## Crystals of space group P3m1 that contain selenium, calculated elastic constant C12 and Young's modulus

The 9 crystals of space group P3m1 that contain selenium in the table come with their elastic constant C12 and Young's modulus. These are PBE+D3(BJ) results from the unnamed code.

| crystal | C12 (GPa) | Young's modulus (GPa) |
|---|---|---|
| Ti3SeS5 | 27.84 | 81.58 |
| PtSeS | 63.65 | 115.28 |
| TaBiSe2S2 | 44.42 | 44.65 |
| Ge2SeS3 | 48.00 | 56.79 |
| Hf4SeS7 | 25.62 | 67.03 |
| Ga2Tl2TeSe3 | 20.33 | 40.45 |
| Al4Te2SeS | 22.71 | 43.74 |
| Ga3InSeS3 | 25.89 | 47.67 |
| Mo2Te3Se | 32.01 | 94.13 |

Where the elastic constant C12 is higher, the Young's modulus is usually higher too. TaBiSe2S2 and Hf4SeS7 go against this tendency. TaBiSe2S2 has the higher elastic constant C12 (44.42 GPa against 25.62 GPa), but its Young's modulus is lower (44.65 GPa against 67.03 GPa). Likewise, Ge2SeS3 and Ti3SeS5 do not follow the tendency. The elastic constant C12 is higher for Ge2SeS3 (48.00 GPa) than for Ti3SeS5 (27.84 GPa). The Young's modulus of Ge2SeS3 is nonetheless lower (56.79 GPa vs. 81.58 GPa). The 3 crystals that contain tellurium have a mean elastic constant C12 of 25.02 GPa. The others average 39.24 GPa.